The values in this table come from PBE calculations in GPAW 26.7.0 and cover the Young's modulus, elastic constant C44 and band gap of 8 crystals that contain tin. Unlike the other columns, the mean atomic mass requires no calculation beyond the formula.

| crystal | structure | Young's modulus (GPa) | C44 (GPa) | mean atomic mass (u) | band gap (eV) |
|---|---|---|---|---|---|
| CsSnBr2Cl | P4/mmm | 23.8 | 6 | 89.4 | 0.64 |
| GeSnTeSe | R3m | 53.2 | 25 | 99.5 | 0.42 |
| Si6SnPb | R3m | 102.2 | 37 | 61.8 | 0.00 |
| ZnSnAs2 | I-42d | 77.2 | 40 | 83.5 | 0.00 |
| Si3Sn | R3m | 114.3 | 42 | 50.7 | 0.20 |
| MgSnN2 | P3m1 | 146.8 | 49 | 42.8 | 0.00 |
| CoRu2Sn | Heusler | 181.6 | 88 | 94.9 | 0.00 |
| Fe3SnC | Pm-3m | 347.5 | 119 | 59.7 | 0.00 |

CsSnBr2Cl marks the lower end of the Young's modulus values with 23.8 GPa, and Fe3SnC the upper end with 347.5 GPa. Crystals with a higher Young's modulus mostly have a higher elastic constant C44 as well. The tendency does not hold between Si6SnPb and ZnSnAs2: the Young's modulus is 102.2 GPa for Si6SnPb and 77.2 GPa for ZnSnAs2, but the elastic constant C44 is 37 GPa for Si6SnPb and 40 GPa for ZnSnAs2, so Si6SnPb has the lower elastic constant C44.